**Calculated Poisson's ratio, mean nearest-neighbour distance, maximum zone-centre phonon frequency without LO shift and density of crystals that contain tellurium**

For 15 crystals that contain tellurium, the Poisson's ratio, mean nearest-neighbour distance, maximum zone-centre phonon frequency without LO shift and density were calculated with PET-OMat-S+D3(BJ), using UPET, and are collected in the following table.

```
crystal	structure	Poisson's ratio	mean nearest-neighbour distance (Å)	max. phonon at Γ, no LO shift (cm⁻¹)	density (g/cm³)
BiSbTe3	Cm	0.300	3.042	154.60	7.189
MnBi2Te2Se2	R-3m	0.283	2.866	161.75	7.411
Sb4Te3Se3	C2/m	0.276	2.893	183.71	6.335
Zn2Hg3Te4Se	Cm	0.337	2.645	185.71	7.086
Zn2CdTeSe2	P3m1	0.336	2.530	216.33	5.519
Zn3Te2Se	P3m1	0.311	2.542	229.81	5.571
As2Te2S	R-3m	0.275	2.748	248.60	5.853
Ga2In4TeSe5	Cm	0.259	2.604	248.96	5.431
GaIn3TeSe3	P3m1	0.283	2.659	249.51	5.503
ScSb3Te2Se4	R3m	0.269	2.854	254.52	5.942
Ga3InTe4	P3m1	0.253	2.634	272.85	5.574
Ga2TeSe	P6_3mc	0.255	2.515	285.92	5.272
W2TeSe3	Pmc2_1	0.237	2.567	291.79	9.530
W2TeSe3	P2_1/m	0.236	2.567	292.07	9.513
Mo2TeS3	Cm	0.253	2.449	443.21	6.002
```

The maximum zone-centre phonon frequency without LO shift ranges from 154.60 cm⁻¹ for BiSbTe3 to 443.21 cm⁻¹ for Mo2TeS3. The maximum zone-centre phonon frequency without LO shift and the Poisson's ratio broadly run in opposite directions: the crystals with a higher maximum zone-centre phonon frequency without LO shift mostly have a lower Poisson's ratio.

This does not hold for Zn2Hg3Te4Se and BiSbTe3. The maximum zone-centre phonon frequency without LO shift of Zn2Hg3Te4Se is higher (185.71 cm⁻¹ against 154.60 cm⁻¹), but its Poisson's ratio is higher, at 0.337 against 0.300. Zn2CdTeSe2 and MnBi2Te2Se2 also depart from the tendency. Of the two, the higher maximum zone-centre phonon frequency without LO shift belongs to Zn2CdTeSe2 (216.33 cm⁻¹ versus 161.75 cm⁻¹), whereas the Poisson's ratio of Zn2CdTeSe2, 0.336, is higher than the 0.283 of MnBi2Te2Se2. Similar values of maximum zone-centre phonon frequency without LO shift, 183.71 cm⁻¹ for Sb4Te3Se3 and 185.71 cm⁻¹ for Zn2Hg3Te4Se, go here with clearly different Poisson's ratios: 0.276 and 0.337. For the 3 crystals that contain antimony, the mean maximum zone-centre phonon frequency without LO shift is 197.61 cm⁻¹. For the remaining ones, it is 260.54 cm⁻¹. Some of the crystals here exist only on paper, and calculations of this kind cannot show whether all of them can be made.